The volume per atom and maximum zone-centre phonon frequency without LO shift of crystals of space group P6_3/mmc

Each of the 11 crystals of space group P6_3/mmc in the table has its volume per atom and maximum zone-centre phonon frequency without LO shift from a calculation with PET-MAD-S 1.6, run in UPET 0.3.1.

| crystal | volume per atom (Å³) | max. phonon at Γ, no LO shift (cm⁻¹) |
|---|---|---|
| BaTiO3 | 13.18 | 777 |
| HfBeSi | 13.91 | 738 |
| TiNb2AlC2 | 13.03 | 669 |
| AlW2N | 12.57 | 599 |
| Nb2BP | 14.17 | 598 |
| Ti4AlN3 | 11.29 | 594 |
| LiCdCu2 | 14.85 | 416 |
| Li2MgSb | 21.70 | 360 |
| NaCuAs | 20.53 | 270 |
| LiAuS | 18.22 | 246 |
| NaSiPb | 23.81 | 210 |

In general, the maximum zone-centre phonon frequency without LO shift is lower where the volume per atom is larger, though not in every case. HfBeSi and Ti4AlN3 go against the tendency. With 13.91 Å³ against 11.29 Å³, the volume per atom of HfBeSi is larger, while its maximum zone-centre phonon frequency without LO shift, 738 cm⁻¹, is higher than that of Ti4AlN3, 594 cm⁻¹. NaSiPb has the largest volume per atom in the table, 23.81 Å³, and Ti4AlN3 has the smallest, at 11.29 Å³.